The following table gives band gap and mean nearest-neighbour distance for each of 13 single layers that contain sulfur, as calculated at the PBE level in VASP.

| crystal | band gap (eV) | mean nearest-neighbour distance (Å) |
|---|---|---|
| HfSnTeSe2S | 0.00 | 2.66 |
| MoSnSe3S | 0.00 | 2.53 |
| Ta3TeS5 | 0.00 | 2.48 |
| In3TeSeS | 1.36 | 2.66 |
| Ga4TeS3 | 1.38 | 2.41 |
| Ga2Tl2Se3S | 0.93 | 2.59 |
| Fe4SeS3 | 0.00 | 2.18 |
| VSn2Se5S | 0.00 | 2.52 |
| VReSe3S | 0.93 | 2.43 |
| ReWSeS3 | 0.00 | 2.42 |
| ReSeS | 0.00 | 2.45 |
| TaW2SeS5 | 0.00 | 2.44 |
| HfTiS6 | 0.58 | 2.30 |

Although VReSe3S and ReWSeS3 are very close in mean nearest-neighbour distance, at 2.43 Å and 2.42 Å, their values of the band gap, 0.93 eV and 0.00 eV, are clearly apart. In this table, the mean nearest-neighbour distance and the band gap show no clear relation to each other.